Computed with r2SCAN+SOC (unnamed code): distance to the site's neighbours and change in volume per atom for 10 point defects in crystals that contain barium.

| crystal | crystal structure | defect | mean distance to neighbours (Å) | change in volume (%) |
|---|---|---|---|---|
| Ba3SiO5 | I4/mcm | S-doped, cell of 36 atoms | 2.103 | 4.177 |
| BaIn2O4 | P2_1/m | Tl-doped, cell of 28 atoms | 2.297 | 1.065 |
| BaCu6As2 | P4/mmm | P-doped, cell of 36 atoms | 2.343 | -0.670 |
| BaMgF4 | Cmc2_1 | 12.5% Cl | 2.432 | 14.099 |
| Ba3Al3Ga2 | P6_3/mmc | Cu-doped, cell of 32 atoms | 2.475 | -0.376 |
| BaY2O4 | spinel | Cs-doped, cell of 56 atoms | 2.661 | 0.826 |
| BaMoO3 | cubic perovskite | La-doped, cell of 40 atoms | 2.785 | -0.340 |
| BaTiO3 | P4mm | 12.5% Sr | 2.803 | -1.048 |
| BaSi2 | CdI2 type | 16.7% Sc | 3.058 | -4.979 |
| Ba2SiTe4 | P2_1/m | La-doped, cell of 28 atoms | 3.394 | -2.228 |

Where the change in volume per atom is larger, the distance to the site's neighbours is mostly smaller. Compare Cs-doped BaY2O4 and P-doped BaCu6As2: the change in volume per atom of Cs-doped BaY2O4 is larger (0.826 % against -0.670 %), while its distance to the site's neighbours is larger (2.661 Å against 2.343 Å). The largest distance to the site's neighbours belongs to La-doped Ba2SiTe4 (3.394 Å) and the smallest to S-doped Ba3SiO5 (2.103 Å).